## Results for crystals of three elements: maximum zone-centre phonon frequency without LO shift, volume per atom and minimum optical phonon frequency

Using UPET with PET-OMat-S, we calculated the maximum zone-centre phonon frequency without LO shift, volume per atom and minimum optical phonon frequency of 10 crystals of three elements. The table summarizes the values.

| crystal | max. phonon at Γ, no LO shift (cm⁻¹) | volume per atom (Å³) | min. optical phonon at Γ (cm⁻¹) |
|---|---|---|---|
| HfGeO4 (Pmmn) | 754 | 10.88 | -98.6 |
| NbMo3O8 (P2/m) | 665 | 12.28 | -553.5 |
| HfVN2 (P4/mmm) | 535 | 10.52 | 126.1 |
| HfCoSi4 (Amm2) | 412 | 14.19 | -46.8 |
| Zn3CdS4 (P3m1) | 329 | 21.61 | 44.4 |
| Zn3Cd3P4 (P-42m) | 291 | 21.61 | -52.9 |
| Mg3Te2Se (P-3m1) | 281 | 24.71 | 59.4 |
| In2Ni3Ag3 (Pm) | 200 | 15.84 | 63.2 |
| Na2IBr (P4/mmm) | 152 | 31.49 | 41.5 |
| Sr2SmIn (Heusler) | 105 | 37.41 | 45.2 |

Of the crystals in the table, Sr2SmIn has the largest volume per atom, at 37.41 Å³, and HfVN2 has the smallest, at 10.52 Å³. The volume per atom and the maximum zone-centre phonon frequency without LO shift mostly move in opposite directions. A crystal with a larger volume per atom usually has a lower maximum zone-centre phonon frequency without LO shift. Comparing Zn3CdS4 with In2Ni3Ag3 shows an exception. The volume per atom of Zn3CdS4 is larger (21.61 Å³ against 15.84 Å³), while its maximum zone-centre phonon frequency without LO shift is higher (329 cm⁻¹ against 200 cm⁻¹).

For reading the phonon table: a negative frequency is an imaginary one, and its presence means that this form of the structure is not stable.